### Crystals that contain tungsten, calculated minimum direct gaps

This table holds calculated minimum direct gaps for 6 crystals that contain tungsten. The method is rev-vdW-DF2, and the program is CP2K 2026.2. All crystal structures had first been relaxed with rVV10. Mean atomic mass comes from the formula, not from the calculations.

| crystal | structure | minimum direct gap (eV) | mean atomic mass (u) |
|---|---|---|---|
| WMoO6 | Pm | 2.384 | 47.0 |
| WMoTe2S2 | P3m1 | 1.168 | 99.9 |
| W3MoSe8 | Imm2 | 1.199 | 106.6 |
| WMo3Te6Se2 | P3m1 | 0.870 | 116.3 |
| WMo3Te8 | P-6m2 | 0.847 | 124.4 |
| W2Te3Se | P3m1 | 0.500 | 138.2 |

A larger minimum direct gap tends to go with a lower mean atomic mass. W3MoSe8 and WMoTe2S2 break the pattern. The minimum direct gap of W3MoSe8 is larger (1.199 eV against 1.168 eV), but its mean atomic mass is higher (106.6 u against 99.9 u). The 3 crystals that contain selenium have a mean minimum direct gap of 0.856 eV. The others average 1.466 eV.